For 7 crystals that contain barium, we calculated the band gap and volume per atom using r2SCAN as implemented in GPAW, and the results are collected here.

| crystal | structure | band gap (eV) | volume per atom (Å³) |
|---|---|---|---|
| BaBi3 | Cu3Au type | 0.0 | 34.304 |
| BaHgAsF | P4/nmm | 0.0 | 23.738 |
| BaNaP6 | Cm | 0.0 | 23.561 |
| BaRh2As2 | I4/mmm | 0.0 | 21.618 |
| BaPb2 | CdI2 type | 0.0 | 38.121 |
| Ba2TlPCl2 | P-6m2 | 0.8 | 35.055 |
| BaClF | P4/nmm | 6.0 | 23.610 |

Among these crystals, BaPb2 has the largest volume per atom (38.121 Å³) and BaRh2As2 the smallest (21.618 Å³). No clear trend links the volume per atom to the band gap within this table. A similar volume per atom does not mean a similar band gap: BaHgAsF and BaClF have 23.738 Å³ and 23.610 Å³, but 0.0 eV and 6.0 eV.